Calculated shear modulus and transverse speed of sound for crystals of four elements

For 10 crystals of four elements, we calculated the shear modulus and transverse speed of sound with MACE-MPA-0, running MACE. Here is what came out.

```
crystal       structure  shear modulus (GPa)  transverse speed of sound (km/s)
AlGaIn2Sb4          R3m                   20                               2.0
Y3Sc2AlN6          C2/m                  114                               4.7
Zn3HgTe2Se2          Pm                   19                               1.8
Ga4In4Sb3As5       P3m1                   23                               2.1
TaWSi2Ge2            Cm                  132                               3.5
Y2HfSiO7             Cm                   36                               2.7
Sr2CuTeO6         Fm-3m                   45                               2.8
TiAlBi2O6        P4/mmm                   78                               3.1
ScInGe2O7            C2                   50                               3.2
Pd3Ru3Si2Ge         P-6                   62                               2.5
```

Of the crystals in the table, TaWSi2Ge2 has the highest shear modulus, at 132 GPa, and Zn3HgTe2Se2 the lowest, at 19 GPa. Where the transverse speed of sound is higher, the shear modulus is usually higher too. A case that breaks the pattern is Sr2CuTeO6 next to Pd3Ru3Si2Ge. Its transverse speed of sound is higher, 2.8 km/s compared with 2.5 km/s, and still its shear modulus is lower, 45 GPa compared with 62 GPa. Splitting the table, we find a mean shear modulus of 31 GPa for the 3 crystals that contain indium and 69 GPa for the others.